Shear modulus, transverse speed of sound, mean nearest-neighbour distance and bulk modulus computed for crystals that contain cadmium

We used SevenNet 0.13.0 with SevenNet-l3i5 to calculate the shear modulus, transverse speed of sound, mean nearest-neighbour distance and bulk modulus of 7 crystals that contain cadmium, and the table summarizes what came out.

```
crystal	structure	shear modulus (GPa)	transverse speed of sound (km/s)	mean nearest-neighbour distance (Å)	bulk modulus (GPa)
Sr4MgCdSi4O14	P-4	34	2.98	1.8197	80.2
Zn4CdSnO6	Cm	20	1.87	2.0380	97.5
MgZnCd4O6	Cm	26	2.11	2.0749	103.3
ZnCd3O4	P-43m	22	1.92	2.0986	107.1
CdSnO3	R32	43	2.49	2.1409	138.4
Rb2Cd8As5P	Pm	13	1.57	2.7853	28.9
CdPb2Te3	P-3m1	15	1.41	3.1802	40.6
```

The highest shear modulus in the table belongs to CdSnO3, at 43 GPa, while Rb2Cd8As5P has the lowest, at 13 GPa. The shear modulus tends to follow the transverse speed of sound, being higher for most crystals whose transverse speed of sound is higher. Sr4MgCdSi4O14 and CdSnO3 run against this tendency. Although the transverse speed of sound of Sr4MgCdSi4O14 is higher, 2.98 km/s as against 2.49 km/s, its shear modulus (34 GPa) is lower than that of CdSnO3 (43 GPa).